**Calculated electron affinity, surface energy relative to the bulk and H2, minimum direct gap and ionisation energy for films that contain germanium**

Below are electron affinity, surface energy relative to the bulk and H2, minimum direct gap and ionisation energy for 10 films that contain germanium. Every value comes from r2SCAN calculations done in GPAW 26.7.0.

\begin{tabular}{lrrrrrr}
\hline
crystal & crystal structure & film & electron affinity (eV) & surface energy against bulk and H2 (J/m²) & minimum direct gap (eV) & ionisation energy (eV) \\
\hline
SiGe2(100) & C2/m & 5.9 Å, H-capped & 2.963 & 0.255 & 1.75 & 4.7 \\
SiGe(110) & zinc blende & 5.9 Å, H-capped & 3.068 & 0.239 & 1.78 & 4.8 \\
Si2Ge3Sn(100) & Pmn2\_1 & 6.1 Å, H-capped & 3.158 & 0.258 & 1.68 & 4.8 \\
SiGe2Sn(110) & I-42d & 6.3 Å, H-capped & 3.191 & 0.340 & 1.69 & 4.8 \\
Si2GeSn(11-20) & P3m1 & 8.2 Å, H-capped & 3.253 & 0.201 & 2.11 & 4.9 \\
GeSn(10-10) & wurtzite & 3.7 Å, H-capped & 3.380 & 0.349 & 1.59 & 5.0 \\
SiGe3(100) & C2/m & 6.5 Å, H-capped & 3.465 & 0.299 & 1.36 & 4.8 \\
SiGe4(100) & C2/m & 17.2 Å, H-capped & 3.541 & 0.500 & 1.18 & 4.6 \\
Si4GeSn(010) & Imm2 & 12.0 Å, H-capped & 3.552 & 0.160 & 0.68 & 4.2 \\
Ge3Sn(10-10) & P-3m1 & 10.8 Å, H-capped & 3.872 & 0.303 & 0.52 & 4.4 \\
\hline
\end{tabular}

- Of all entries, Ge3Sn(10-10) comes out with the largest electron affinity (3.872 eV) and SiGe2(100) with the smallest electron affinity (2.963 eV).
- As a rule, though with exceptions, the electron affinity is smaller in crystals whose minimum direct gap is larger.
- Compared with SiGe2(100), Si2GeSn(11-20) has a larger minimum direct gap, 2.11 eV against 1.75 eV, and nevertheless a larger electron affinity, 3.253 eV against 2.963 eV.